### Band gap and effective hole mass of crystals of space group Imm2

This table contains 14 crystals of space group Imm2 with their band gap and effective hole mass, calculated with r2SCAN in VASP 6.6.1. Crystal structures were relaxed with PBEsol before these calculations.

| crystal | band gap (eV) | hole mass (mₑ) |
|---|---|---|
| Zn3SnO4 | 1.9 | 0.833 |
| Al5As3P2 | 1.8 | 0.309 |
| YScGaN3 | 1.4 | 0.477 |
| Hf2SeS3 | 0.6 | 0.418 |
| Ga3SbAsP | 0.7 | 0.124 |
| ZrTiSnPbO6 | 1.9 | 0.588 |
| Al3AsP2 | 1.8 | 0.335 |
| SiGe9 | 0.6 | 0.075 |
| Si3Ge2Sn | 0.5 | 0.145 |
| AlGaInAs3 | 1.0 | 0.147 |
| Sc2AlGaN4 | 1.2 | 0.368 |
| Cd2HgSe2S | 0.6 | 0.167 |
| In3AsP2 | 0.7 | 0.126 |
| B3Sb2As | 0.8 | 0.204 |

Effective hole mass ranges from 0.075 mₑ for SiGe9 to 0.833 mₑ for Zn3SnO4. The data show a general tendency for band gap to increase as effective hole mass increases.

One exception: effective hole mass is 0.418 mₑ for Hf2SeS3 and 0.147 mₑ for AlGaInAs3, while band gap is 0.6 eV for Hf2SeS3 and 1.0 eV for AlGaInAs3, so the band gap of Hf2SeS3 is smaller despite its larger effective hole mass. Likewise, Cd2HgSe2S (effective hole mass 0.167 mₑ, band gap 0.6 eV) and Ga3SbAsP (effective hole mass 0.124 mₑ, band gap 0.7 eV) do not follow the tendency: Cd2HgSe2S has the larger effective hole mass, but its band gap is smaller. Mean effective hole mass: 0.522 mₑ for the 3 crystals that contain tin, 0.250 mₑ for the rest.